Crystals of space group R-3m that contain magnesium compared by density and lattice parameter a

The table collects PBE+D3 results from CP2K for the density and lattice parameter a of 6 crystals of space group R-3m that contain magnesium.

| crystal | density (g/cm³) | a (Å) |
|---|---|---|
| MgIn2N2 | 6.3 | 3.3238 |
| MgZnO2 | 5.1 | 3.0356 |
| MgTl2N2 | 9.5 | 3.4247 |
| MgAl2N2 | 3.1 | 3.0078 |
| Mg | 1.8 | 3.1754 |
| MgGa2N2 | 5.4 | 3.1010 |

The data show a broad trend in which the density is higher where the lattice parameter a is larger. Compared with MgZnO2, Mg has a larger lattice parameter a (3.1754 Å against 3.0356 Å) but a lower density (1.8 g/cm³ against 5.1 g/cm³), contrary to the trend. The largest lattice parameter a belongs to MgTl2N2, with 3.4247 Å. At the other end, the lattice parameter a of MgAl2N2 is smallest, with 3.0078 Å. In the series MgAl2N2 3.0078 Å, MgGa2N2 3.1010 Å, MgIn2N2 3.3238 Å, MgTl2N2 3.4247 Å, where only one element moves down its group, the lattice parameter a rises at every step.